### Computed Fermi velocity and density of states near the Fermi level for crystals of space group P4/mmm

Runs in FLEUR with PBE+SOC gave the Fermi velocity and density of states near the Fermi level of the 11 crystals of space group P4/mmm listed in the table. Before these runs, the structures had been relaxed using PBEsol. The column for mean atomic mass came from the chemical formula alone, not from any calculation.

```json
[
  {"crystal": "Ti2CuRu", "mean Fermi velocity (×10⁵ m/s)": 2.553, "DOS within 0.2 eV of the Fermi level (states/eV per atom)": 1.0, "mean atomic mass (u)": 65.1},
  {"crystal": "Al2NiRh", "mean Fermi velocity (×10⁵ m/s)": 4.704, "DOS within 0.2 eV of the Fermi level (states/eV per atom)": 0.4, "mean atomic mass (u)": 53.9},
  {"crystal": "Ti2RuMo", "mean Fermi velocity (×10⁵ m/s)": 4.798, "DOS within 0.2 eV of the Fermi level (states/eV per atom)": 0.8, "mean atomic mass (u)": 73.2},
  {"crystal": "TaMo3", "mean Fermi velocity (×10⁵ m/s)": 6.774, "DOS within 0.2 eV of the Fermi level (states/eV per atom)": 0.5, "mean atomic mass (u)": 117.2},
  {"crystal": "HfTiCN", "mean Fermi velocity (×10⁵ m/s)": 6.811, "DOS within 0.2 eV of the Fermi level (states/eV per atom)": 0.3, "mean atomic mass (u)": 63.1},
  {"crystal": "ZrHfCO", "mean Fermi velocity (×10⁵ m/s)": 7.628, "DOS within 0.2 eV of the Fermi level (states/eV per atom)": 0.3, "mean atomic mass (u)": 74.4},
  {"crystal": "GaTlBi2", "mean Fermi velocity (×10⁵ m/s)": 8.235, "DOS within 0.2 eV of the Fermi level (states/eV per atom)": 0.5, "mean atomic mass (u)": 173.0},
  {"crystal": "NaPb", "mean Fermi velocity (×10⁵ m/s)": 8.348, "DOS within 0.2 eV of the Fermi level (states/eV per atom)": 0.5, "mean atomic mass (u)": 115.1},
  {"crystal": "ZrHfCN", "mean Fermi velocity (×10⁵ m/s)": 8.471, "DOS within 0.2 eV of the Fermi level (states/eV per atom)": 0.2, "mean atomic mass (u)": 73.9},
  {"crystal": "CuAu", "mean Fermi velocity (×10⁵ m/s)": 9.367, "DOS within 0.2 eV of the Fermi level (states/eV per atom)": 0.3, "mean atomic mass (u)": 130.3},
  {"crystal": "ZnPd", "mean Fermi velocity (×10⁵ m/s)": 11.444, "DOS within 0.2 eV of the Fermi level (states/eV per atom)": 0.2, "mean atomic mass (u)": 85.9}
]
```

In most cases, a crystal with a higher density of states near the Fermi level showed a lower Fermi velocity. Against this tendency, the Fermi velocity of NaPb (8.348 ×10⁵ m/s) was higher than that of HfTiCN (6.811 ×10⁵ m/s), even though NaPb had the higher density of states near the Fermi level (0.5 states/eV per atom against 0.3 states/eV per atom). Of the crystals in the table, ZnPd had the highest Fermi velocity (11.444 ×10⁵ m/s) and Ti2CuRu the lowest Fermi velocity (2.553 ×10⁵ m/s).